## Table of minimum direct gap and electron affinity: sheets that contain indium

The table below lists the minimum direct gap and electron affinity of 7 sheets that contain indium, which I calculated with PBE in Quantum ESPRESSO.

| crystal | minimum direct gap (eV) | electron affinity (eV) |
|---|---|---|
| In2NCl | 0.926 | 4.68 |
| InSbTe2Se | 0.683 | 5.19 |
| In2Se3 | 0.689 | 5.69 |
| InCl3 | 3.793 | 4.44 |
| InAgI2 | 2.259 | 3.44 |
| InBr | 2.436 | 2.64 |
| InCl | 2.802 | 2.46 |

Sorting by electron affinity roughly reverses the order by minimum direct gap, since larger electron affinities tend to come with smaller minimum direct gaps. An exception is InCl3: its electron affinity is larger than that of InBr (4.44 eV against 2.64 eV), yet its minimum direct gap is larger (3.793 eV against 2.436 eV). The minimum direct gap ranges from 0.683 eV for InSbTe2Se to 3.793 eV for InCl3.